**Computed density and volume per atom for crystals that contain antimony**

Here are the density and volume per atom I calculated for 8 crystals that contain antimony, using TPSS as implemented in VASP. The mean atomic mass is listed only for reference, since it follows from the formula rather than from the calculations.

| crystal | structure | mean atomic mass (u) | density (g/cm³) | volume per atom (Å³) |
|---|---|---|---|---|
| GaInSb2 | P-4m2 | 107 | 5.45 | 32.6 |
| BiSb | NiAs type | 165 | 8.44 | 32.5 |
| In4Sb3N | P-43m | 105 | 5.86 | 29.7 |
| PbSb | WC type | 164 | 9.41 | 29.0 |
| Al2In2Sb3N | Cmm2 | 83 | 5.28 | 26.0 |
| AlIn2Sb2As | F222 | 96 | 6.46 | 24.6 |
| AlGa2SbP2 | P3m1 | 58 | 4.15 | 23.3 |
| Nb3Sb | Pm-3n | 100 | 9.00 | 18.5 |

The density and the mean atomic mass broadly go together here, so that a higher density usually comes with a higher mean atomic mass. An example that does not follow the pattern is AlIn2Sb2As, whose density of 6.46 g/cm³ exceeds the 5.45 g/cm³ of GaInSb2, while the mean atomic mass of AlIn2Sb2As (96 u) is lower than that of GaInSb2 (107 u). You might expect GaInSb2 to be denser than AlIn2Sb2As, given its heavier atoms. It is less dense because those atoms take up more room, 32.6 Å³ per atom against 24.6 Å³. As density is the mean atomic mass divided by the volume per atom, the volume difference outweighs the mass difference.

Calculations like these leave open whether all of the crystals can be made, and some have so far only been described on paper.